### Crystals that contain aluminium, calculated elastic constant C11, elastic constant C12 and formation energy

Calculated values (PBEsol, GPAW 26.7.0) of the elastic constant C11, elastic constant C12 and formation energy for 7 crystals that contain aluminium follow.

```
crystal        structure  C11 (GPa)  C12 (GPa)  formation energy (eV/atom)
AlCuAg      half-Heusler        116         93                      0.0983
Al2BAs3             P3m1        142         46                     −0.0918
Al2InSbAs2         I-4m2        109         26                     −0.2329
AlFe2W           Heusler        294        243                     −0.2345
NbAl5               R-3c        202         52                     −0.2430
LiAl2Ir          Heusler        187        124                     −0.6943
TaAlRu2          Heusler        456        162                     −0.7004
```

Crystals with a higher formation energy mostly have a lower elastic constant C11. AlFe2W and LiAl2Ir do not fit. The formation energy is higher for AlFe2W (−0.2345 eV/atom against −0.6943 eV/atom), while the elastic constant C11 of AlFe2W is higher (294 GPa against 187 GPa). Formation energy ranges from −0.7004 eV/atom for TaAlRu2 to 0.0983 eV/atom for AlCuAg. LiAl2Ir and TaAlRu2 have nearly the same formation energy (−0.6943 eV/atom and −0.7004 eV/atom) but clearly different elastic constant C11 (187 GPa and 456 GPa).